This table lists 13 point defects in crystals that contain nickel. For each one it gives the outward shift of the neighbours and maximum shift of a host atom. All values were calculated with PBEsol in VASP.

| crystal | crystal structure | defect | mean outward shift of neighbours (Å) | max. shift of a host atom (Å) |
|---|---|---|---|---|
| MgNiH2 | P4/mmm | H vacancy, +1% biaxial strain in the (001) plane, cell of 31 atoms | -0.01 | 0.09 |
| NiIrAs | P4/nmm | Ir-on-As antisite, cell of 24 atoms | 0.05 | 0.14 |
| NiTe2 | CdI2 type | Te-on-Ni antisite, cell of 27 atoms | 0.28 | 0.28 |
| Zr3Ni3Sb4 | I-43d | Ni-on-Zr antisite, cell of 40 atoms | 0.00 | 0.28 |
| Sr2NiMoO6 | I4/m | Sr vacancy, cell of 39 atoms | 0.05 | 0.17 |
| Fe2Ni3Pt3 | P-4m2 | Fe vacancy (next to 8 Ni and 4 Pt), −2% biaxial strain in the (001) plane, cell of 31 atoms | -0.01 | 0.04 |
| MnNi3F8 | P2/m | Ni vacancy (site 1 of 2), cell of 23 atoms | 0.18 | 0.25 |
| NiF2 | rutile | Ni vacancy, cell of 23 atoms | 0.12 | 0.15 |
| TiNiSn | half-Heusler | Ti vacancy, cell of 23 atoms | 0.05 | 0.05 |
| Fe3Ni5Pt4 | Cmmm | Pt vacancy, cell of 23 atoms | -0.06 | 0.12 |
| Ni6SiGe | P4/mmm | Ni-on-Ge antisite, cell of 32 atoms | -0.01 | 0.02 |
| Hf4Ni4Si3Pb | P-43m | Pb-on-Ni antisite, cell of 24 atoms | 0.28 | 0.56 |
| InNi2CuSb | P3m1 | In-on-Sb antisite, cell of 30 atoms | 0.02 | 0.08 |

For the maximum shift of a host atom, the two ends are the Pb-on-Ni antisite in Hf4Ni4Si3Pb at 0.56 Å and the Ni-on-Ge antisite in Ni6SiGe at 0.02 Å. Put the outward shift of the neighbours next to the maximum shift of a host atom. Mostly, when one goes up, so does the other. The trend isn't perfect. Compare the Ni vacancy in NiF2 with the Ni-on-Zr antisite in Zr3Ni3Sb4. Outward shift of the neighbours: 0.12 Å and 0.00 Å. Maximum shift of a host atom: 0.15 Å and 0.28 Å. So the Ni vacancy in NiF2 has the larger outward shift of the neighbours, but its maximum shift of a host atom is smaller.